## Calculated values: effective electron mass, minimum direct gap and formation energy of crystals of space group R3m that contain oxygen

The table below lists effective electron mass, minimum direct gap and formation energy for 12 crystals of space group R3m that contain oxygen, calculated with PBE+D3(BJ) in VASP. Unlike the other columns, mean atomic mass follows from the formula and was not calculated.

| crystal | mean atomic mass (u) | electron mass (mₑ) | minimum direct gap (eV) | formation energy (eV/atom) |
|---|---|---|---|---|
| LiNO3 | 13.79 | 2.621 | 2.5 | −0.937 |
| LiPO3 | 17.18 | 0.708 | 3.3 | −2.007 |
| ScAlO3 | 23.99 | 0.750 | 3.1 | −2.957 |
| RbNaCl2O8 | 25.61 | 0.632 | 4.5 | −0.608 |
| AlGaO3 | 28.94 | 0.302 | 1.9 | −2.343 |
| YAlO3 | 32.78 | 0.307 | 2.2 | −2.713 |
| TaVMo2O11 | 39.99 | 0.809 | 1.3 | −2.207 |
| RbNaI2O8 | 40.85 | 0.888 | 2.4 | −0.680 |
| TaNbMo2O11 | 42.78 | 0.688 | 2.4 | −2.355 |
| CaMg2HgO4 | 44.16 | 0.357 | 1.4 | −2.170 |
| Y2TeSeO | 80.08 | 0.464 | 1.0 | −2.239 |
| Bi2TeSeO | 128.11 | 0.207 | 1.2 | −0.512 |

Minimum direct gap and mean atomic mass run against each other here: a larger minimum direct gap mostly comes with a lower mean atomic mass. The tendency breaks for RbNaCl2O8 and LiNO3. Although the minimum direct gap of RbNaCl2O8 (4.5 eV) is larger than that of LiNO3 (2.5 eV), the mean atomic mass of RbNaCl2O8 (25.61 u) is higher than that of LiNO3 (13.79 u). A further exception is RbNaI2O8 against AlGaO3. RbNaI2O8 has 2.4 eV for minimum direct gap and AlGaO3 has 1.9 eV, so RbNaI2O8 has the larger minimum direct gap, while the mean atomic mass of RbNaI2O8 (40.85 u) is higher than that of AlGaO3 (28.94 u). The largest minimum direct gap in the table belongs to RbNaCl2O8 (4.5 eV), the smallest to Y2TeSeO (1.0 eV).